Surface energy, density of states near the Fermi level, mean nearest-neighbour distance and work function of films that contain germanium

All surface energy, density of states near the Fermi level, mean nearest-neighbour distance and work function values in the following table come from r2SCAN calculations in the unnamed code. The table covers 14 films that contain germanium.

| crystal | crystal structure | film | surface energy (J/m²) | DOS within 0.2 eV of the Fermi level (states/eV per atom) | mean nearest-neighbour distance (Å) | work function (eV) |
|---|---|---|---|---|---|---|
| Ni3Ge(311) | Cu3Au type | 6.4 Å | 2.2 | 1.065 | 2.3527 | 4.69 |
| V2CoRuGe2(100) | Pmn2_1 | 5.7 Å | 2.0 | 0.894 | 2.3542 | 4.58 |
| Y2Ni2Ge(100) | Immm | 6.1 Å | 1.5 | 0.750 | 2.5504 | 3.43 |
| Ti2NiIrGe2(100) | Pmn2_1 | 7.7 Å | 2.2 | 0.714 | 2.4254 | 4.51 |
| ThRu2Ge2(100) | I4/mmm | 8.5 Å | 1.9 | 0.637 | 2.5494 | 4.23 |
| V2Ru3Ge2(11-20) | R3m | 8.3 Å | 2.3 | 0.553 | 2.4444 | 4.53 |
| NiPtGe(010) | Pmmn | 11.0 Å | 1.6 | 0.541 | 2.3722 | 4.97 |
| ThGe2(110) | I4_1/amd | 5.7 Å | 0.8 | 0.506 | 2.6572 | 3.73 |
| CoCuGe2(100) | Pmn2_1 | 5.2 Å | 1.4 | 0.499 | 2.3017 | 4.46 |
| NbGe2(11-20) | P6_222 | 10.7 Å | 1.7 | 0.479 | 2.6400 | 4.15 |
| ScAgGe(10-10) | P-62m | 9.8 Å | 1.5 | 0.472 | 2.6877 | 4.24 |
| BaMgAgGe2(100) | I-4m2 | 9.0 Å | 0.9 | 0.407 | 2.7630 | 3.34 |
| Si3Ge3Sn2C2(11-20) | R3m | 5.6 Å | 0.7 | 0.355 | 2.1413 | 4.87 |
| BaMg2Ge2(100) | I4/mmm | 4.6 Å | 0.8 | 0.299 | 2.7318 | 2.63 |

On the whole, mean nearest-neighbour distance falls as work function rises in this table, though not in every case. Compare NiPtGe(010) with CoCuGe2(100): with work function values of 4.97 eV and 4.46 eV, the work function of NiPtGe(010) is larger. Its mean nearest-neighbour distance, however, is larger, at 2.3722 Å against 2.3017 Å. Another pair that breaks the pattern is ScAgGe(10-10) and Y2Ni2Ge(100). Of the two, ScAgGe(10-10) has the larger work function (4.24 eV against 3.43 eV), but its mean nearest-neighbour distance of 2.6877 Å is larger than the 2.5504 Å found for Y2Ni2Ge(100). No crystal in the table has a mean nearest-neighbour distance above that of BaMgAgGe2(100) (2.7630 Å) or below that of Si3Ge3Sn2C2(11-20) (2.1413 Å).